Density, volume per atom and band gap across a set of crystals that contain oxygen

The table below gives the density, volume per atom and band gap of 17 crystals that contain oxygen, calculated with optB88-vdW in SIESTA 5.4.2. Unlike the other columns, the mean atomic mass needs no calculation, since the formula alone fixes it.

| crystal | structure | density (g/cm³) | volume per atom (Å³) | mean atomic mass (u) | band gap (eV) |
|---|---|---|---|---|---|
| La2ScInO6 | R3 | 6.28 | 14.11 | 53.4 | 4.0 |
| Mg2Zn3O5 | Imm2 | 4.41 | 12.24 | 32.5 | 1.6 |
| Sr3Ti2RuO9 | P-3m1 | 5.48 | 12.20 | 40.2 | 0.0 |
| Hf3TiO8 | I-42m | 8.88 | 11.08 | 59.3 | 3.3 |
| Rb2Hf2O5 | P4/mmm | 6.76 | 16.60 | 67.5 | 1.8 |
| HfO2 | P2_12_12 | 10.61 | 10.98 | 70.2 | 3.7 |
| Ta2O5 | I4/mmm | 5.50 | 19.06 | 63.1 | 1.6 |
| Mg2H2O3 | P-3m1 | 2.68 | 8.74 | 14.1 | 3.8 |
| ZrHf2SnO8 | Cm | 6.68 | 14.41 | 57.9 | 3.3 |
| LaYO3 | C2/m | 6.01 | 15.25 | 55.2 | 3.9 |
| Sc2NiSnO6 | P-6m2 | 4.95 | 12.18 | 36.3 | 0.0 |
| FeO | P4_2/mmc | 5.88 | 10.14 | 35.9 | 0.0 |
| NbAlO4 | P-4m2 | 5.05 | 10.09 | 30.6 | 2.1 |
| KNbO3 | R-3 | 3.93 | 15.22 | 36.0 | 3.8 |
| MoO3 | P2_1/m | 4.69 | 12.73 | 36.0 | 1.6 |
| Si2CO6 | C2 | 2.98 | 10.15 | 18.2 | 6.1 |
| Na2TaNbO6 | P4/mmm | 5.52 | 12.52 | 41.6 | 1.6 |

A higher density usually goes with a higher mean atomic mass in this table. This is a tendency, and it has exceptions. The tendency does not hold everywhere. Take La2ScInO6 and Ta2O5: La2ScInO6 has the higher density, 6.28 g/cm³ against 5.50 g/cm³, but its mean atomic mass of 53.4 u is lower than the 63.1 u of Ta2O5. Ta2O5 is less dense than La2ScInO6 even though its atoms are heavier. The reason is that they take up more room, with a volume per atom of 19.06 Å³ against 14.11 Å³. Density is mean atomic mass over volume per atom, so the extra volume more than offsets the extra mass. NbAlO4 and KNbO3 form another exception. NbAlO4 has the higher density (5.05 g/cm³ against 3.93 g/cm³), yet its mean atomic mass is lower, with 30.6 u compared with 36.0 u for KNbO3. Why is KNbO3 less dense than NbAlO4 when its atoms are heavier? Its atoms occupy more space (15.22 Å³ against 10.09 Å³ per atom). With density given by mean atomic mass over volume per atom, this difference in volume decides the comparison. The 4 crystals that contain hafnium have a mean density of 8.23 g/cm³. For the others the mean is 4.87 g/cm³. Not every crystal in this list is necessarily one that can be made. Calculations like these do not decide that, and some of the crystals exist only on paper.